## Results for point defects in crystals that contain tellurium: maximum gap near the Fermi level and maximum atomic spin moment

Calculations with LDA in GPAW yield the maximum gap near the Fermi level and maximum atomic spin moment of 7 point defects in crystals that contain tellurium, which the table collects.

| crystal | crystal structure | defect | max. gap near the Fermi level (eV) | max. spin moment of an atom (μB) |
|---|---|---|---|---|
| CdTe | wurtzite | 25% Mn, +1.6% biaxial strain in the (0001) plane | 0.204 | 4.11 |
| Mg3MnTe4 | P-4m2 | H interstitial, cell of 33 atoms | 0.964 | 3.86 |
| BiSbTeSe2 | – | Bi-on-Te antisite (next to 4 Bi and 2 Sb), sheet, cell of 20 atoms | 0.517 | 0.14 |
| Cs2TeCl6 | Fm-3m | Mo-doped, cell of 36 atoms | 0.994 | 1.48 |
| WTe2 | – | Sb-doped, sheet, cell of 36 atoms | 0.220 | 0.08 |
| Ag2SiTeO6 | R3 | Bi-doped, cell of 40 atoms | 0.762 | 0.12 |
| Na2Zn3Te4 | P-43m | Na vacancy (site 1 of 2), cell of 35 atoms | 0.758 | 0.08 |

Knowing the maximum gap near the Fermi level of a crystal here says little about its maximum atomic spin moment.